# Table of maximum shift of a host atom, outward shift of the neighbours and density of states near the Fermi level for point defects in crystals that contain hafnium

This table holds maximum shift of a host atom, outward shift of the neighbours and density of states near the Fermi level for 9 point defects in crystals that contain hafnium. The values come from PBEsol calculations run in the unnamed code.

| crystal | crystal structure | defect | max. shift of a host atom (Å) | mean outward shift of neighbours (Å) | DOS within 0.4 eV of the Fermi level (states/eV per atom) |
|---|---|---|---|---|---|
| HfRe2 | P6_3/mmc | Re vacancy (site 1 of 2), cell of 35 atoms | 0.082 | −0.08 | 0.849 |
| Hf6Al2CN | C2/m | Al-on-Hf antisite (next to 1 C and 1 N), cell of 30 atoms | 0.126 | 0.02 | 0.534 |
| Hf2V2SiGe | P4mm | Ge-on-Si antisite, cell of 24 atoms | 0.027 | 0.02 | 0.460 |
| Hf2Ti5N7 | C2/m | Hf vacancy, cell of 27 atoms | 0.174 | 0.05 | 0.351 |
| ZrHfCO | R3m | Zr-on-Hf antisite, cell of 28 atoms | 0.053 | 0.03 | 0.291 |
| Zr3HfCN3 | Amm2 | N-on-C antisite, cell of 32 atoms | 0.026 | 0.01 | 0.283 |
| HfTi2CN2 | I4/mmm | Ti vacancy, cell of 29 atoms | 0.156 | 0.11 | 0.277 |
| Hf3TiC4 | C2/m | Hf vacancy (site 2 of 2), cell of 31 atoms | 0.123 | 0.09 | 0.275 |
| HfTa2NbC4 | C2/m | Hf vacancy, cell of 31 atoms | 0.107 | 0.03 | 0.264 |

There is a tendency for the outward shift of the neighbours to be larger in crystals whose maximum shift of a host atom is larger. The Re vacancy in HfRe2 and the Ge-on-Si antisite in Hf2V2SiGe go against this. The maximum shift of a host atom is 0.082 Å for the Re vacancy in HfRe2 and 0.027 Å for the Ge-on-Si antisite in Hf2V2SiGe, while the outward shift of the neighbours is −0.08 Å for the Re vacancy in HfRe2 and 0.02 Å for the Ge-on-Si antisite in Hf2V2SiGe, so the Re vacancy in HfRe2 has the smaller outward shift of the neighbours despite its larger maximum shift of a host atom.